Computed ionisation energy, band gap and surface energy relative to the bulk and H2 of films with (10-10) faces

We calculated ionisation energy, band gap and surface energy relative to the bulk and H2 for 10 films with (10-10) faces. The method was PBEsol and the program was VASP 6.6.1. The results are collected in the table below.

```
crystal       crystal structure              film  ionisation energy (eV)  band gap (eV)  surface energy against bulk and H2 (J/m²)
SnC(10-10)             wurtzite  15.4 Å, H-capped                     4.4            1.5                                      −0.16
Ge3Sn(10-10)              P-3m1   3.6 Å, H-capped                     4.7            1.1                                       0.28
GeSn(10-10)               P-3m1   3.7 Å, H-capped                     4.5            0.4                                       0.28
SiGe(10-10)            wurtzite   6.8 Å, H-capped                     4.5            1.0                                       0.22
SiC(10-10)               P6_3mc  10.7 Å, H-capped                     5.0            2.4                                      −0.01
C(10-10)               P6_3/mmc   4.3 Å, H-capped                     3.6            2.6                                      −0.65
Ge(10-10)              P6_3/mmc  10.4 Å, H-capped                     4.3            0.7                                       0.30
SiSn(10-10)               P-3m1  11.0 Å, H-capped                     4.5            0.7                                       0.29
SiGe3(10-10)             P6_3mc  13.7 Å, H-capped                     4.3            0.6                                       0.27
Sn(10-10)              P6_3/mmc  11.9 Å, H-capped                     4.4            0.2                                       0.42
```

The surface energy relative to the bulk and H2 is highest for Sn(10-10) (0.42 J/m²) and lowest for C(10-10) (−0.65 J/m²). Most crystals with a higher surface energy relative to the bulk and H2 have a smaller band gap. This is a tendency, not a strict rule. Not every pair fits. Compare Ge(10-10) (surface energy relative to the bulk and H2 0.30 J/m², band gap 0.7 eV) with GeSn(10-10) (surface energy relative to the bulk and H2 0.28 J/m², band gap 0.4 eV). The surface energy relative to the bulk and H2 is higher for Ge(10-10), and yet the band gap is larger. Averaged over the 3 crystals that contain carbon, the surface energy relative to the bulk and H2 is −0.27 J/m². Averaged over all other crystals, it is 0.29 J/m².